**Calculated bulk moduli for crystals of space group P-6m2**

Below you will find bulk moduli of 9 crystals of space group P-6m2. The numbers come from r2SCAN calculations run in the unnamed plane-wave code. The mean atomic mass column is worked out from the formula and is not an output of the calculations.

```
crystal	mean atomic mass (u)	bulk modulus (GPa)
Cu3Ge	65.8	127
TiAl	37.4	113
Ti3Al	42.6	117
MoP	63.5	226
SrRh6As4	91.3	179
AgZn	86.6	101
TaN	97.5	360
IrB	101.5	317
MoPt	145.5	286
```

In most cases a higher bulk modulus goes along with a higher mean atomic mass. Ti3Al goes against this: its bulk modulus is higher than that of AgZn (117 GPa against 101 GPa), yet its mean atomic mass is lower (42.6 u against 86.6 u). TaN comes out on top for bulk modulus with 360 GPa, while AgZn sits at the bottom with 101 GPa.